I calculated the volume per atom and density of states near the Fermi level of 9 crystals that contain aluminium with r2SCAN, using VASP, and the values are collected in the table below. I added the mean atomic mass for comparison, but it comes straight from the formula rather than from the calculations.

\begin{tabular}{lrrrr}
\hline
crystal & structure & volume per atom (Å³) & DOS within 0.2 eV of the Fermi level (states/eV per atom) & mean atomic mass (u) \\
\hline
AlAuTeSe & P4mm & 22.36 & 0.23 & 107.63 \\
AlPd4 & I4/m & 14.65 & 0.52 & 90.53 \\
AlCuTe2 & R3m & 27.53 & 0.05 & 86.43 \\
AlSn & P3m1 & 22.34 & 0.48 & 72.85 \\
TaAl5CuMo & P4/mmm & 14.98 & 0.39 & 59.42 \\
LuYAl4C4 & P4/m & 15.02 & 0.27 & 41.98 \\
SrAl4 & I4/mmm & 22.19 & 0.23 & 39.11 \\
Ti4AlSiC2 & P-6m2 & 13.38 & 0.37 & 33.82 \\
Ca3Al2Si2 & Immm & 24.52 & 0.25 & 32.91 \\
\hline
\end{tabular}

There is a loose tendency for crystals with a higher density of states near the Fermi level to have a smaller volume per atom. An exception I noticed is AlSn: its density of states near the Fermi level of 0.48 states/eV per atom is above the 0.27 states/eV per atom of LuYAl4C4, but its volume per atom, 22.34 Å³, is larger than the 15.02 Å³ I get for LuYAl4C4.

These results don't show which of the crystals can be made. Some of them exist only on paper.